Listed below are the calculated net spin moment per atom and density of states near the Fermi level of 9 films that contain manganese. All values come from PBE calculations carried out in FLEUR. The geometries used here come from a relaxation carried out beforehand with PBEsol.

```json
[
  {"crystal": "MnCo(110)", "crystal structure": "CsCl type", "film": "9.9 Å", "net moment per atom (μB)": 2.0, "DOS within 0.2 eV of the Fermi level (states/eV per atom)": 1.1},
  {"crystal": "MnCoNiPd(110)", "crystal structure": "Pmm2", "film": "8.5 Å", "net moment per atom (μB)": 1.6, "DOS within 0.2 eV of the Fermi level (states/eV per atom)": 0.9},
  {"crystal": "MnGa(110)", "crystal structure": "P4/mmm", "film": "7.6 Å", "net moment per atom (μB)": 1.3, "DOS within 0.2 eV of the Fermi level (states/eV per atom)": 0.8},
  {"crystal": "MnNi3(111)", "crystal structure": "–", "film": "8 Å, Ni at the surface", "net moment per atom (μB)": 1.3, "DOS within 0.2 eV of the Fermi level (states/eV per atom)": 1.2},
  {"crystal": "BaMnAu2(110)", "crystal structure": "P4/mmm", "film": "9.7 Å", "net moment per atom (μB)": 1.1, "DOS within 0.2 eV of the Fermi level (states/eV per atom)": 0.7},
  {"crystal": "BaMn2SbP(101)", "crystal structure": "–", "film": "7 Å, Sb at the surface", "net moment per atom (μB)": 0.9, "DOS within 0.2 eV of the Fermi level (states/eV per atom)": 0.8},
  {"crystal": "BaMn2P2(101)", "crystal structure": "–", "film": "7 Å, P at the surface", "net moment per atom (μB)": 0.9, "DOS within 0.2 eV of the Fermi level (states/eV per atom)": 0.8},
  {"crystal": "BaMn2Sb2(101)", "crystal structure": "I4/mmm", "film": "8.4 Å", "net moment per atom (μB)": 0.8, "DOS within 0.2 eV of the Fermi level (states/eV per atom)": 0.6},
  {"crystal": "Mn2AlInGe2(001)", "crystal structure": "–", "film": "12 Å, In at the surface", "net moment per atom (μB)": 0.5, "DOS within 0.2 eV of the Fermi level (states/eV per atom)": 0.5}
]
```

Crystals with a higher density of states near the Fermi level tend to have a larger net spin moment per atom as well. The tendency does not hold for every pair. For MnNi3(111), the density of states near the Fermi level is higher than for MnCoNiPd(110) (1.2 states/eV per atom and 0.9 states/eV per atom), but the net spin moment per atom is smaller (1.3 μB and 1.6 μB).